# Formation energy and Poisson's ratio of crystals of two elements

The formation energy and Poisson's ratio of 15 crystals of two elements were calculated with PBEsol in GPAW and are listed below.

| crystal | formation energy (eV/atom) | Poisson's ratio |
|---|---|---|
| Ti3Ag (Cu3Au type) | 0.0611 | 0.43 |
| SiGe (Pmma) | 0.0164 | 0.22 |
| InAg3 (Cu3Au type) | -0.0666 | 0.38 |
| AlCo3 (Cu3Au type) | -0.1755 | 0.38 |
| Li3Ga (Fm-3m) | -0.2021 | 0.25 |
| Ga2Te5 (I4/m) | -0.2223 | 0.16 |
| SiC (P6_3mc) | -0.2484 | 0.18 |
| CoGe (P2_13) | -0.3005 | 0.30 |
| ZnPt3 (Cu3Au type) | -0.3172 | 0.35 |
| MgPd3 (Cu3Au type) | -0.4543 | 0.36 |
| In2Pt (antifluorite) | -0.4918 | 0.37 |
| CuO (P4_2/mmc) | -0.5764 | 0.44 |
| KCl (rock salt) | -2.0046 | 0.28 |
| InF3 (R-3c) | -2.4962 | 0.08 |
| Y2O3 (P-3m1) | -3.6332 | 0.34 |

The highest Poisson's ratio belongs to CuO, at 0.44. The lowest belongs to InF3, at 0.08. Poisson's ratio and formation energy appear unrelated in these data.